The table below lists the density and volume per atom of 8 crystals that contain scandium, which I calculated with RPBE in VASP. The mean atomic mass was derived from the formula rather than from the runs.

```
crystal     structure  mean atomic mass (u)  density (g/cm³)  volume per atom (Å³)
ScAs        rock salt                 59.94             4.68                  21.3
ScGe             Cmcm                 58.79             4.91                  19.9
ScAl        CsCl type                 35.97             3.01                  19.8
ScPt        CsCl type                120.02            10.77                  18.5
ScAl3      Cu3Au type                 31.48             2.95                  17.7
ScSi2          P6/mmm                 33.71             3.21                  17.4
ScF3        ReO3 type                 25.49             2.44                  17.4
Sc2C     antifluorite                 33.97             3.66                  15.4
```

ScAs had the largest volume per atom in the table (21.3 Å³), and Sc2C had the smallest volume per atom (15.4 Å³). Crystals with a larger volume per atom mostly had a higher mean atomic mass as well. ScGe and ScPt did not fit this. The volume per atom of ScGe was larger (19.9 Å³ against 18.5 Å³), but its mean atomic mass was lower, 58.79 u against 120.02 u.